For this table we took 9 crystals with the rock-salt structure and ran r2SCAN calculations in GPAW to get their degree of spin polarisation near the Fermi level, net spin moment per atom and density of states near the Fermi level.

```
crystal	degree of spin polarisation (%)	net moment per atom (μB)	DOS within 0.2 eV of the Fermi level (states/eV per atom)
MnS	28.41	2.487	0.13
FeO	99.48	2.000	0.59
FeS	96.63	2.000	1.07
FeSe	85.98	1.979	1.50
VCl	77.71	1.939	0.85
FeTe	79.99	1.776	2.25
CoO	99.74	1.500	1.79
CrN	70.62	1.465	0.27
CoH	58.41	0.718	0.43
```

Of all the crystals, FeTe had the highest density of states near the Fermi level, 2.25 states/eV per atom, and MnS had the lowest density of states near the Fermi level, 0.13 states/eV per atom. On the whole, degree of spin polarisation near the Fermi level and density of states near the Fermi level moved together here. Where the degree of spin polarisation near the Fermi level was higher, the density of states near the Fermi level was mostly higher. One exception was FeO against FeTe. FeO had the higher degree of spin polarisation near the Fermi level (99.48 % against 79.99 %), yet its density of states near the Fermi level was lower, 0.59 states/eV per atom against 2.25 states/eV per atom. The degree of spin polarisation near the Fermi level alone did not settle the density of states near the Fermi level. FeO at 99.48 % and CoO at 99.74 % were close in degree of spin polarisation near the Fermi level, yet their densities of states near the Fermi level were 0.59 states/eV per atom and 1.79 states/eV per atom.